For 13 crystals of space group P4/mmm, the transverse speed of sound, refractive index and Young's modulus listed in the table are results of calculations carried out with VASP at the PBEsol level.

```
crystal     transverse speed of sound (km/s)  long-wavelength refractive index  Young's modulus (GPa)
CsKNb2O6                                4.54                               2.7                 291.20
CsNaNb2O6                               4.41                               2.6                 272.32
CsLiNb2O6                               4.33                               2.6                 258.36
NaLaTi2O6                               4.44                               2.5                 253.94
BaTi2SnO6                               3.99                               2.8                 247.98
Ba2ZrSnO6                               3.78                               2.2                 242.26
Sr2ScTaO6                               3.87                               2.2                 236.58
RbHf2AlO6                               3.60                               2.0                 219.05
CaHgF4                                  2.08                               1.7                  74.68
SnPbF4                                  1.85                               1.9                  62.80
CsMg4P3                                 2.80                               2.6                  52.31
KAgBr2                                  1.48                               2.1                  26.76
BaNa4S2Cl2                              1.80                               1.8                  20.03
```

On the whole, the refractive index and the transverse speed of sound rise together: where the refractive index is higher, the transverse speed of sound is usually higher too. One pair that goes against it is BaTi2SnO6 and NaLaTi2O6. Although BaTi2SnO6 has the higher refractive index, 2.8 compared with 2.5, its transverse speed of sound of 3.99 km/s is lower than the 4.44 km/s of NaLaTi2O6.

A further exception is found in CsMg4P3 and Sr2ScTaO6: CsMg4P3 has the higher refractive index (2.6 against 2.2), yet its transverse speed of sound of 2.80 km/s is lower than the 3.87 km/s of Sr2ScTaO6. Of the crystals in the table, BaTi2SnO6 has the highest refractive index, at 2.8, while CaHgF4 has the lowest, at 1.7.